For 9 crystals of three elements, the table gives the volume per atom, formation energy and density as calculated with SevenNet-0 in SevenNet.

\begin{tabular}{lrrrr}
\hline
crystal & structure & volume per atom (Å³) & formation energy (eV/atom) & density (g/cm³) \\
\hline
Na3I2Cl & P-3m1 & 30.5 & -1.53 & 3.2 \\
AlIn4As5 & I-4 & 28.3 & -0.28 & 5.1 \\
ZrNi4As2 & P4\_2/mnm & 13.5 & -0.55 & 8.4 \\
TiCoGe & P31m & 13.8 & -0.65 & 7.2 \\
Ni2PBr & P-6m2 & 15.4 & -0.24 & 6.2 \\
ZrTa2N3 & I4/mmm & 11.6 & -1.20 & 11.8 \\
ZnGaAu & P-62m & 17.6 & -0.19 & 10.4 \\
MnAlGe & P4/nmm & 15.1 & -0.24 & 5.7 \\
TiCoGe & P-62m & 13.8 & -0.65 & 7.2 \\
\hline
\end{tabular}

Of the crystals in the table, ZrTa2N3 has the highest density, 11.8 g/cm³, and Na3I2Cl the lowest density, 3.2 g/cm³. In most cases, where the density is higher, the volume per atom is smaller. Compare ZnGaAu and TiCoGe (P31m): the first has the higher density, 10.4 g/cm³ against 7.2 g/cm³, but its volume per atom is larger, 17.6 Å³ against 13.8 Å³. The mean atomic mass of ZnGaAu is 110.7 u, while that of TiCoGe (P31m) is 59.8 u. This difference outweighs the larger volume per atom of ZnGaAu and makes it the denser crystal.